I computed density of states near the Fermi level, degree of spin polarisation near the Fermi level and net spin moment per atom for 9 crystals that contain ruthenium with LDA, using FLEUR MaX-R8.1. The results are in the table. All structures had been relaxed with PBEsol first. I took the mean atomic mass from the formula, not from the calculations.

| crystal | DOS within 0.2 eV of the Fermi level (states/eV per atom) | mean atomic mass (u) | degree of spin polarisation (%) | net moment per atom (μB) |
|---|---|---|---|---|
| Ba2TaRuO6 (Fm-3m) | 0.4 | 65.27 | 49.4 | 0.091 |
| Al2Ru5 (R-3m) | 1.1 | 79.90 | 5.8 | 0.169 |
| HfRuPb2O6 (I4/m) | 0.4 | 79.00 | 46.0 | 0.187 |
| Sr2RuSnO6 (I4/m) | 0.5 | 49.10 | 92.7 | 0.200 |
| Co5NiRu2 (P4/mmm) | 1.4 | 69.44 | 20.6 | 0.650 |
| Co2RuSi (Heusler) | 1.6 | 61.76 | 56.4 | 0.790 |
| Mn2CoRuGe2 (P-6m2) | 0.7 | 69.19 | 1.1 | 0.865 |
| FeRu (CsCl type) | 1.3 | 78.46 | 30.5 | 1.318 |
| SmRuSi (P4/nmm) | 4.5 | 93.17 | 90.5 | 1.990 |

Where the net spin moment per atom is larger, the density of states near the Fermi level is mostly higher as well. Compare Sr2RuSnO6 and Al2Ru5. The net spin moment per atom of Sr2RuSnO6 is larger (0.200 μB against 0.169 μB), but its density of states near the Fermi level, 0.5 states/eV per atom, is lower than that of Al2Ru5, 1.1 states/eV per atom. The 3 crystals that contain oxygen have a mean density of states near the Fermi level of 0.4 states/eV per atom. The others average 1.8 states/eV per atom.